**Results for crystals of space group Pm that contain tin: Young's modulus and bulk modulus**

We ran MACE-MPA-0 calculations in MACE 0.3.16 for 10 crystals of space group Pm that contain tin, and the table gives their Young's modulus and bulk modulus.

```
crystal	Young's modulus (GPa)	bulk modulus (GPa)
MgGa2SnN4	174	126.64
HfSi2SnO8	310	222.85
Si3Sn3N8	139	137.38
GeSnBiSb3Te8	28	37.04
MgIn2SnN4	146	123.09
Ni4CuAg7Sn4	56	83.02
Si5Ge5Sn2	88	72.11
SnPbTeS	29	24.11
SiGe2SnO8	318	212.22
Si5Sn	96	78.91
```

Crystals with a higher Young's modulus mostly have a higher bulk modulus as well. Compare MgGa2SnN4 with Si3Sn3N8. With 174 GPa, MgGa2SnN4 has a higher Young's modulus than Si3Sn3N8 (139 GPa), and still its bulk modulus of 126.64 GPa is lower than that of Si3Sn3N8, which is 137.38 GPa.